Crystals that contain oxygen: elastic constant C44 and band gap

The values in this table are elastic constant C44 and band gap for 9 crystals that contain oxygen, calculated in VASP at the PBEsol level. The mean atomic mass in the table is not a calculated result. It follows directly from the formula.

\begin{tabular}{lrrrr}
\hline
crystal & structure & C44 (GPa) & mean atomic mass (u) & band gap (eV) \\
\hline
Ba2HfPbO6 & I4/m & 21 & 75.63 & 2.249 \\
Rb2O & antifluorite & 4 & 62.31 & 1.468 \\
Ba2VSbO6 & P4/mmm & 100 & 54.34 & 0.000 \\
KTaO3 & cubic perovskite & 99 & 53.61 & 2.081 \\
Rb2NiO2 & I4/mmm & 9 & 52.33 & 0.888 \\
YOF & R-3m & 82 & 41.30 & 4.944 \\
K4SnO4 & P-43m & 1 & 37.68 & 2.554 \\
ScNbGe2O8 & I-4m2 & 85 & 34.26 & 3.174 \\
GaNO4 & I-4 & 36 & 24.62 & 4.240 \\
\hline
\end{tabular}

I could not see any consistent connection between the band gaps and the elastic constants C44 in this set.